# Density of states near the Fermi level and mean nearest-neighbour distance for a set of films with (111) faces

This table holds the density of states near the Fermi level and mean nearest-neighbour distance that I calculated for 11 films with (111) faces. The calculations were done with r2SCAN in VASP.

| crystal | crystal structure | film | DOS within 0.2 eV of the Fermi level (states/eV per atom) | mean nearest-neighbour distance (Å) |
|---|---|---|---|---|
| Cu3Ag(111) | Cu3Au type | 4.3 Å | 0.3 | 2.532 |
| Au(111) | fcc | 7.1 Å | 0.3 | 2.918 |
| LuGa3(111) | Cu3Au type | 12.0 Å | 0.3 | 2.875 |
| TiAl3(111) | Cu3Au type | 11.4 Å | 0.3 | 2.731 |
| Ga2Au(111) | antifluorite | 3.5 Å | 0.4 | 2.557 |
| Rb2SbCl6(111) | Fm-3m | 5.8 Å | 0.4 | 2.717 |
| Al2Cu(111) | antifluorite | 16.5 Å | 0.4 | 2.467 |
| Ru(111) | fcc | 6.5 Å | 0.9 | 2.609 |
| TaRu3(111) | Cu3Au type | 6.7 Å | 1.1 | 2.665 |
| Th3Na(111) | Cu3Au type | 5.7 Å | 1.5 | 3.366 |
| Rh(111) | fcc | 8.8 Å | 1.6 | 2.661 |

I find the largest mean nearest-neighbour distance for Th3Na(111) (3.366 Å) and the smallest for Al2Cu(111) (2.467 Å). Comparing the mean nearest-neighbour distance with the density of states near the Fermi level, I find no consistent pattern.